## Table: surface energy and maximum atomic spin moment of films with (110) faces

The table lists the surface energy and maximum atomic spin moment of 13 films with (110) faces, calculated with PBEsol in VASP.

| crystal | crystal structure | film | surface energy (J/m²) | max. spin moment of an atom (μB) |
|---|---|---|---|---|
| Al2CoIr(110) | P4/mmm | 6.2 Å | 2.36 | 0.0 |
| Ni(110) | fcc | 6.1 Å | 2.68 | 0.7 |
| TiInF4(110) | P-43m | 7.2 Å | 0.05 | 0.9 |
| Ti3Sn(110) | Fm-3m | 6.9 Å | 1.73 | 1.0 |
| CoNi2Cu(110) | Pmm2 | 6.0 Å | 2.14 | 1.8 |
| Co2Ni(110) | I4/mmm | 3.4 Å | 2.76 | 1.8 |
| CoNi(110) | P4/mmm | 8.6 Å | 2.80 | 1.9 |
| CrN(110) | rock salt | 4.3 Å | 2.27 | 2.2 |
| Fe3Sn(110) | Fm-3m | 4.2 Å | 1.64 | 2.5 |
| Fe(110) | bcc | 11.9 Å | 2.85 | 2.5 |
| InFeCo2(110) | Heusler | 4.2 Å | 1.71 | 2.6 |
| FeCoNi2(110) | P4mm | 3.5 Å | 2.67 | 2.9 |
| Ho2ZnPd(110) | P4/mmm | 5.0 Å | 0.97 | 3.5 |

No consistent trend links the maximum atomic spin moment to the surface energy across these crystals. Splitting the table, the 5 crystals that contain nickel give a mean surface energy of 2.61 J/m² and the others a mean of 1.70 J/m².